The table below lists the distance to the site's neighbours and change in volume per atom of 13 point defects in crystals that contain lanthanum, all calculated with PET-MAD-S 1.6 in UPET.

```
crystal,crystal structure,defect,mean distance to neighbours (Å),change in volume (%)
La2Bi,I4/mmm,"Ta-doped, cell of 30 atoms",3.23,-3.1
LaNiAuSn2,Cmme,"As-doped, cell of 30 atoms",2.65,-1.2
LaBC,I4mm,"Ca-doped, cell of 24 atoms",2.88,-0.8
LaIn5Ir,P4/mmm,"Pt-doped, cell of 28 atoms",2.80,0.3
LaTi2O6,I-42m,"Sr-doped, cell of 36 atoms",2.78,0.4
LaZn2,cubic Laves,6.25% Al,2.82,0.5
LaAl2Ge2,P-3m1,"Cd-doped, cell of 30 atoms",2.69,1.3
LaRuSi,P4/nmm,"Al-doped, cell of 24 atoms",2.53,1.3
LaP,rock salt,"Ba-doped, cell of 32 atoms",3.15,1.4
LaCuSO,P4/nmm,25% As,2.42,1.4
LaFe4P12,Im-3,12.5% Al,2.46,2.4
LaB6,Pm-3m,4.17% Al,2.01,5.1
LaCuO3,R-3c,25% Cd,2.13,6.2
```

At 3.23 Å, the distance to the site's neighbours of Ta-doped La2Bi is largest among these crystals, and at 2.01 Å, that of LaB6 with 4.17% Al is smallest. The change in volume per atom and the distance to the site's neighbours broadly move in opposite directions. Where the change in volume per atom is larger, the distance to the site's neighbours is usually smaller. A counterexample is provided by Ba-doped LaP, whose change in volume per atom of 1.4 % is larger than the −1.2 % of As-doped LaNiAuSn2, while its distance to the site's neighbours of 3.15 Å is larger than that of As-doped LaNiAuSn2, which is 2.65 Å.